Values of degree of spin polarisation near the Fermi level, maximum atomic spin moment and density of states near the Fermi level in a set of crystals of three elements

We calculated the degree of spin polarisation near the Fermi level, maximum atomic spin moment and density of states near the Fermi level of 7 crystals of three elements with mBEEF, using VASP 6.6.1, and list them in the following table. The mean atomic mass is taken from the formulas. It is not an output of the calculations.

| crystal | mean atomic mass (u) | degree of spin polarisation (%) | max. spin moment of an atom (μB) | DOS within 0.2 eV of the Fermi level (states/eV per atom) |
|---|---|---|---|---|
| CrCoGe (P6_3/mmc) | 61.19 | 35.17 | 2.915 | 0.5 |
| VIrO4 (Cmmm) | 51.19 | 27.23 | 1.152 | 0.5 |
| CrCo2Ge (Heusler) | 60.62 | 96.03 | 2.320 | 0.4 |
| CrNiGe (P6_3/mmc) | 61.11 | 21.31 | 3.302 | 0.4 |
| MnNi4Ge3 (Im-3m) | 63.45 | 2.24 | 3.865 | 0.4 |
| MnCo2Ge (Heusler) | 61.36 | 86.69 | 3.258 | 0.3 |
| TiCo2Ge (Heusler) | 59.59 | 100.00 | 1.163 | 0.2 |

Crystals with a larger maximum atomic spin moment tend to have a higher mean atomic mass as well. Compared with CrCoGe, CrNiGe has a larger maximum atomic spin moment (3.302 μB versus 2.915 μB) and yet a lower mean atomic mass (61.11 u versus 61.19 u). The maximum atomic spin moment is largest for MnNi4Ge3, at 3.865 μB, and smallest for VIrO4, at 1.152 μB.